Density and volume per atom for elemental crystals

For 7 elemental crystals, the density and volume per atom were calculated in VASP with vdW-DF2. The results are tabulated here.

| crystal | structure | density (g/cm³) | volume per atom (Å³) |
|---|---|---|---|
| Ca | I4/mmm | 1.6 | 40.94 |
| Tb | hcp | 7.8 | 33.64 |
| Os | hcp | 20.5 | 15.38 |
| Ru | hcp | 11.3 | 14.86 |
| Ni | fcc | 8.3 | 11.75 |
| C | P6_3/mmc | 3.4 | 5.86 |
| C | diamond | 3.4 | 5.86 |

No clear relation between the volume per atom and the density is seen in this table. For reference: density is mean atomic mass over volume per atom. Units u and Å³ give g/cm³ after multiplication by 1.6605.